The following table gives the c-axis product of resistivity and mean free path and Poisson's ratio for 12 crystals that contain nickel. Every entry is the result of a PBEsol calculation performed with the unnamed plane-wave code.

```
crystal    structure  c-axis product of resistivity and mean free path (×10⁻¹⁶ Ω m²)  Poisson's ratio
In2Ni3Ag      P6/mmm                                                            7.07            0.345
In2Ni3Sn      P6/mmm                                                            7.15            0.306
AlNiCu2       P4/mmm                                                            8.02            0.328
AlNiCu          P3m1                                                            8.14            0.328
NiCu          P4/mmm                                                            8.67            0.341
NiSb       NiAs type                                                           10.25            0.309
TaAlNiRu        P4mm                                                           10.43            0.364
Al3CoNiPt       P4mm                                                           12.64            0.326
TaAlNiIr        P4mm                                                           14.49            0.291
NiPdSn2        P-3m1                                                           17.80            0.345
BaZn2Ni          R3m                                                           20.14            0.354
Al3NiRhRu       P4mm                                                           25.61            0.261
```

Of the crystals in the table, TaAlNiRu has the highest Poisson's ratio, 0.364, and Al3NiRhRu the lowest, 0.261. For these crystals, Poisson's ratio and c-axis product of resistivity and mean free path seem to vary independently of one another.